### Results table: density, volume per atom and minimum optical phonon frequency of crystals of space group P-4m2

The table below lists the density, volume per atom and minimum optical phonon frequency of 20 crystals of space group P-4m2, calculated with PET-OMAD-S in UPET 0.3.1.

```
crystal,density (g/cm³),volume per atom (Å³),min. optical phonon at Γ (cm⁻¹)
Si5Ge6Pb,4.8,22.7,17.2
GeSnO4,6.6,10.7,87.6
Na2InAgP2,4.4,21.0,52.0
HfAlTlBi2,8.9,31.0,34.5
TiAl2W5,13.9,15.2,105.0
Si7C,2.5,17.2,103.0
GaBAs2,5.4,17.8,106.5
InAlSb2,5.0,31.7,51.8
KBaInP2,3.1,37.3,-57.8
Ga3AlN4,5.4,11.2,144.2
AlIn3As4,5.2,26.8,44.7
Ga3InSb2P6,4.4,23.8,-25.3
Si3Pb,5.0,24.2,73.2
Hg2TeS,7.8,29.8,13.8
LuAlSnC2,6.7,17.0,-62.8
Ga2SbP,5.1,24.0,73.3
ZnPbS2,5.4,25.8,47.3
Ga3InAs4,5.4,24.0,48.3
ZrSnO4,6.7,11.3,23.8
ScNbO4,5.4,10.4,-130.7
```

Sorting by volume per atom does not bring the minimum optical phonon frequencies into any recognisable pattern. Minimum optical phonon frequency ranges from −130.7 cm⁻¹ for ScNbO4 up to 144.2 cm⁻¹ for Ga3AlN4. Ga3AlN4 and ZrSnO4 have nearly the same volume per atom (11.2 Å³ and 11.3 Å³) but clearly different minimum optical phonon frequencies (144.2 cm⁻¹ and 23.8 cm⁻¹). Negative entries in the phonon frequency table denote imaginary frequencies. Any such entry means the structure is not stable in this form.